**Band gaps of crystals that contain oxygen**

The following table contains calculated values of band gaps for 11 crystals that contain oxygen. The calculations were carried out in FLEUR with PBE. For the relaxation of the crystal structures, which was done before these calculations, PBE+D3(BJ) had been used. No calculation is needed for the mean atomic mass, since it follows from the formula of each crystal.

| crystal | structure | mean atomic mass (u) | band gap (eV) |
|---|---|---|---|
| ZrSnO4 | P-3m1 | 46 | 2.22 |
| CuSnO2 | P4mm | 54 | 0.00 |
| ZnSnO2 | P4mm | 54 | 1.49 |
| HfSnO4 | P-3m1 | 60 | 2.22 |
| WMoS2O2 | P-6m2 | 63 | 0.00 |
| CeSO | P3m1 | 63 | 0.36 |
| SnO | P4/nmm | 67 | 0.00 |
| HfO2 | CdI2 type | 70 | 4.52 |
| BiClO | P4/nmm | 87 | 2.65 |
| TlSbO2 | P4mm | 90 | 1.13 |
| AuBiO2 | P4mm | 109 | 0.00 |

No clear relation between band gap and mean atomic mass can be seen in this table.